This table gives calculated maximum zone-centre phonon frequency without LO shift and density for 6 crystals that contain boron. The method is RPBE+D3, and the calculations were done in VASP.

| crystal | structure | max. phonon at Γ, no LO shift (cm⁻¹) | density (g/cm³) |
|---|---|---|---|
| InB3Sb4 | P-43m | 507.1 | 5.88 |
| InBP2 | P-4m2 | 638.3 | 4.36 |
| InB3P4 | P-43m | 642.4 | 3.79 |
| B2SbAs | P-4m2 | 664.3 | 5.64 |
| AlBP2 | P-4m2 | 664.8 | 2.61 |
| GaBP2 | P-4m2 | 673.1 | 3.76 |

As a rule here, the density is lower in crystals whose maximum zone-centre phonon frequency without LO shift is higher. Compare B2SbAs with InBP2. With 664.3 cm⁻¹ against 638.3 cm⁻¹, B2SbAs has the higher maximum zone-centre phonon frequency without LO shift. Its density, however, is higher, at 5.64 g/cm³ against 4.36 g/cm³. The density is highest for InB3Sb4, at 5.88 g/cm³, and lowest for AlBP2, at 2.61 g/cm³. Down the group, the density rises at each step: AlBP2 2.61 g/cm³, GaBP2 3.76 g/cm³, InBP2 4.36 g/cm³. The maximum zone-centre phonon frequency without LO shift alone does not settle the density. B2SbAs and AlBP2 are close in maximum zone-centre phonon frequency without LO shift (664.3 cm⁻¹, 664.8 cm⁻¹) yet differ clearly in density (5.64 g/cm³, 2.61 g/cm³).